Calculations with PBEsol in the unnamed plane-wave code supply the mean nearest-neighbour distance, formation energy and density of 15 crystals of space group Amm2, and these values make up the table below.

```
crystal      mean nearest-neighbour distance (Å)  formation energy (eV/atom)  density (g/cm³)
Cs3Ti2CrF12                               2.1130                      -3.069            4.042
ZrTi2VSi8                                 2.4895                      -0.597            4.497
Si3Ge3SnC                                 2.1813                       0.214            4.565
Ti3Al8W                                   2.6867                      -0.328            4.901
SrNb6O16                                  1.9615                      -2.788            5.083
TiTaAl4                                   2.7083                      -0.342            5.952
VMnB2                                     1.9755                      -0.688            6.279
Ba2ZrGeO6                                 2.0884                      -2.821            6.553
Ba2TiSnO6                                 2.1178                      -2.765            6.645
Ti2TaPd3Ge3                               2.5389                      -0.650            9.801
Ta2Co4Si3Ge                               2.3102                      -0.464            9.896
TaWSi2Ge2                                 2.6681                      -0.297           10.728
TaMnB2                                    2.0351                      -0.608           11.004
RhRu11                                    2.6227                      -0.007           12.608
Ni5AgAu7Sn3                               2.6505                       0.015           14.035
```

- Among these crystals, TiTaAl4 has the largest mean nearest-neighbour distance and SrNb6O16 the smallest.
- On the whole, crystals with a larger mean nearest-neighbour distance also have a higher formation energy.
- Consider, as a counterexample, TiTaAl4 and Si3Ge3SnC. The mean nearest-neighbour distance is 2.7083 Å for TiTaAl4 and 2.1813 Å for Si3Ge3SnC, whereas the formation energy is -0.342 eV/atom and 0.214 eV/atom, so the formation energy of TiTaAl4 is lower despite its larger mean nearest-neighbour distance.
- Cs3Ti2CrF12 and VMnB2 provide another counterexample. With 2.1130 Å against 1.9755 Å, Cs3Ti2CrF12 has the larger mean nearest-neighbour distance of the two, but its formation energy, -3.069 eV/atom, is lower than the value of -0.688 eV/atom for VMnB2.
- The crystals SrNb6O16 and VMnB2 have nearly the same mean nearest-neighbour distance (1.9615 Å and 1.9755 Å) but clearly different formation energies (-2.788 eV/atom and -0.688 eV/atom).